### Computed distance to the site's neighbours and density of states near the Fermi level of point defects in crystals that contain molybdenum

We calculated the distance to the site's neighbours and density of states near the Fermi level of 8 point defects in crystals that contain molybdenum. The method was PBEsol, and the program was VASP. The results are in the table.

| crystal | crystal structure | defect | mean distance to neighbours (Å) | DOS within 0.4 eV of the Fermi level (states/eV per atom) |
|---|---|---|---|---|
| MoC | WC type | W-doped, cell of 36 atoms | 2.1808 | 0.219 |
| WMoSi4 | P2_1/m | 12.5% Bi | 2.7954 | 0.244 |
| Mo4Te5S3 | – | 10% As, sheet | 2.5552 | 0.396 |
| WMoN2 | P-6m2 | 16.7% Sn | 2.6726 | 0.465 |
| MoB2 | P6/mmm | 5.56% Nb | 2.4065 | 0.471 |
| W4MoN5 | P-6m2 | Ta-doped, cell of 40 atoms | 2.1901 | 0.511 |
| Mo2C | Pbcn | B-doped, cell of 24 atoms | 2.1347 | 0.548 |
| Mo5Si3 | I4/mcm | 8.33% In | 2.6677 | 0.616 |

In these crystals, the density of states near the Fermi level did not follow the distance to the site's neighbours in any clear way. Compare W-doped MoC with Ta-doped W4MoN5. Their distance to the site's neighbours values were close, 2.1808 Å and 2.1901 Å. Their density of states near the Fermi level values, 0.219 states/eV per atom and 0.511 states/eV per atom, were clearly apart.